On the volume per atom and formation energy of crystals of three elements

We calculated the volume per atom and formation energy of 14 crystals of three elements with PBE, running SIESTA, and the values are set out in the table below. No calculation was needed for the mean atomic mass, which was obtained from the formula of each crystal.

| crystal | volume per atom (Å³) | formation energy (eV/atom) | mean atomic mass (u) |
|---|---|---|---|
| Al3AsN2 (P3m1) | 14.058 | -0.7876 | 31 |
| NiWGe (P4/nmm) | 13.901 | 0.0808 | 105 |
| Cu2AgIr (P3m1) | 14.217 | 0.1859 | 107 |
| Cu2P2O7 (C2/m) | 11.418 | -1.4175 | 27 |
| Co4IrSi10 (I4/mmm) | 13.504 | -0.4338 | 47 |
| AlGa5Sb6 (Cm) | 30.523 | -0.1711 | 92 |
| Zr4HfO10 (I4/m) | 11.190 | -3.4270 | 47 |
| GaAlAs2 (P3m1) | 24.073 | -0.4251 | 62 |
| SiGe5N8 (R-3m) | 10.186 | -0.2069 | 36 |
| YSc2N3 (P-3m1) | 12.606 | -2.0427 | 37 |
| Al6AsN5 (Cm) | 12.334 | -1.1372 | 26 |
| Al2CuAg2 (C2/m) | 15.779 | -0.0542 | 67 |
| Li2LaCd (Heusler) | 23.287 | -0.1112 | 66 |
| In3Au5O4 (C2/m) | 20.249 | -0.1448 | 116 |

Where the mean atomic mass was higher, the volume per atom was mostly larger too. An exception was found in NiWGe and GaAlAs2. Although the mean atomic mass was higher for NiWGe (105 u) than for GaAlAs2 (62 u), the volume per atom of NiWGe was smaller: 13.901 Å³ against 24.073 Å³. Averaged over the 4 crystals that contain nitrogen, the volume per atom came to 12.296 Å³, against 17.814 Å³ for the remaining crystals.